Crystals of space group P4/mmm that contain sulfur: calculated formation energy and volume per atom

The following table reports calculated values of the formation energy and volume per atom for 8 crystals of space group P4/mmm that contain sulfur, obtained at the PBE level in GPAW.

| crystal | formation energy (eV/atom) | volume per atom (Å³) |
|---|---|---|
| SrFeS2N | -0.513 | 17.135 |
| BaGeSO2 | -1.381 | 16.390 |
| Hf2SN | -1.056 | 14.605 |
| Sn2Pb2TeSe2S | -0.413 | 29.498 |
| SrCaCu2S4 | -1.034 | 21.276 |
| ZrTi2PbS6 | -0.786 | 20.273 |
| LaFeSO2 | -1.678 | 14.506 |
| Sn3PbSeS3 | -0.423 | 26.175 |

The largest volume per atom in the set belongs to Sn2Pb2TeSe2S (29.498 Å³), and the smallest to LaFeSO2 (14.506 Å³). In most of these crystals a larger volume per atom is matched by a higher formation energy, although this holds as a tendency rather than a rule. One pair that goes against it is SrCaCu2S4 and SrFeS2N. Although SrCaCu2S4 has the larger volume per atom, 21.276 Å³ compared with 17.135 Å³, its formation energy of -1.034 eV/atom is lower than the -0.513 eV/atom of SrFeS2N. For the 3 crystals that contain lead, the mean volume per atom comes to 25.315 Å³, and for the remaining crystals to 16.782 Å³.